Crystals that contain barium, calculated densities of states near the Fermi level

For 11 crystals that contain barium, VASP calculations at the r2SCAN level give the densities of states near the Fermi level shown below. The geometries come from an earlier relaxation with PBE. Mean atomic mass comes from the formula, not from the calculations.

```
crystal     structure  DOS within 0.2 eV of the Fermi level (states/eV per atom)  mean atomic mass (u)
BaNi2SiGe        I4mm                                                      0.531                  71.1
BaZnPdAs2        C2/m                                                      0.438                  91.8
BaMnIrAs2       I-4m2                                                      0.584                 106.9
BaNa2SnO4       P-6m2                                                      0.081                  45.8
BaPbP           P-6m2                                                      0.348                 125.2
BaNi2GeSn        I4mm                                                      0.616                  89.2
BaZrAl4Ge4       P2/m                                                      0.408                  62.7
BaSi2       CdI2 type                                                      0.299                  64.5
BaMnCoAs2       I-4m2                                                      0.557                  80.2
BaSrHfNbO6       Pmmm                                                      0.281                  59.2
BaSrRu2O6       Fm-3m                                                      0.260                  52.3
```

Crystals with a higher mean atomic mass mostly have a higher density of states near the Fermi level as well. Compare BaPbP with BaMnCoAs2. With 125.2 u, BaPbP has the higher mean atomic mass (against 80.2 u), yet its density of states near the Fermi level of 0.348 states/eV per atom is lower than the 0.557 states/eV per atom of BaMnCoAs2. For the 3 crystals that contain oxygen, the mean density of states near the Fermi level comes to 0.207 states/eV per atom. The remaining crystals give 0.473 states/eV per atom.